# Volume per atom and density across crystals of four elements

The volume per atom and density below are computed values. We got them with PET-OMat-S in UPET, for 8 crystals of four elements. Everything is calculated except the mean atomic mass. That one you read off the formula.

```
crystal    structure  volume per atom (Å³)  mean atomic mass (u)  density (g/cm³)
HfNb2CN2        Immm                11.473                  67.4             9.75
KNaH4N2           Pm                12.653                  11.8             1.54
Ta4PtSnC4       P3m1                16.019                 108.6            11.25
AlInCu2S4        I-4                20.152                  49.6             4.09
Na4P3C4N        Fmm2                22.175                  20.6             1.54
SrZnTeSe         R3m                28.120                  89.9             5.31
KBiP2Se6        P2_1                29.250                  78.4             4.45
CsNaGeAs2       Ima2                35.808                  75.7             3.51
```

Now compare the mean atomic mass with the density. A higher mean atomic mass mostly comes with a higher density. The trend isn't perfect. Compare KBiP2Se6 with HfNb2CN2. Mean atomic mass: 78.4 u and 67.4 u. Density: 4.45 g/cm³ and 9.75 g/cm³. So KBiP2Se6 has the higher mean atomic mass, but its density is lower.

KBiP2Se6 is less dense than HfNb2CN2, although its atoms weigh more. The reason is the volume per atom: 29.250 Å³ for KBiP2Se6, 11.473 Å³ for HfNb2CN2. Density is mass over that volume. Now group them. Crystals that contain sodium: 3 of them, mean density 2.20 g/cm³. All the others: mean density 6.97 g/cm³.